### Computed band gaps of selected crystals of space group R3m

Using PBEsol+D3(BJ) as implemented in VASP 6.6.1, the band gaps of 13 crystals of space group R3m were calculated. The results are shown below. Before these calculations, the structures were relaxed with PBEsol. The mean atomic mass is not a result of the calculations but follows directly from the formula.

```
crystal     mean atomic mass (u)  band gap (eV)
Ca3AsPO8                    27.2            4.3
Ca3SbPO8                    30.8            3.2
ZnS                         48.7            2.1
MgZnSe2                     61.9            1.6
Ca3BiPO8                    37.6            1.5
ZnSiN2                      30.4            0.7
AlGa4As5                    68.0            0.6
Al3InSb3As                  79.5            0.5
AlGa4Sb5                    91.5            0.2
In2SbN                      91.4            0.0
GaInBiAs                   117.1            0.0
GaBSb2                      81.0            0.0
LiGaSe2                     58.7            0.0
```

Moving one element down its group gives the series Ca3AsPO8 4.3 eV, Ca3SbPO8 3.2 eV, Ca3BiPO8 1.5 eV, and along it the band gap drops with each step. Crystals with a higher mean atomic mass mostly have a smaller band gap.

ZnS goes against this trend. Its mean atomic mass is higher than that of ZnSiN2, 48.7 u against 30.4 u. Yet its band gap is larger, 2.1 eV against 0.7 eV. Al3InSb3As and LiGaSe2 form a further exception. The mean atomic mass of Al3InSb3As is higher (79.5 u versus 58.7 u), while its band gap (0.5 eV) is larger than that of LiGaSe2 (0.0 eV). For the 3 crystals in the table that contain calcium, the mean band gap comes to 3.0 eV. The remaining crystals have a mean of 0.6 eV. Ca3SbPO8 and ZnSiN2 have nearly the same mean atomic mass, 30.8 u and 30.4 u, but clearly different band gaps, 3.2 eV and 0.7 eV.

It is common for PBEsol+D3(BJ) to give band gaps that are smaller than measured ones.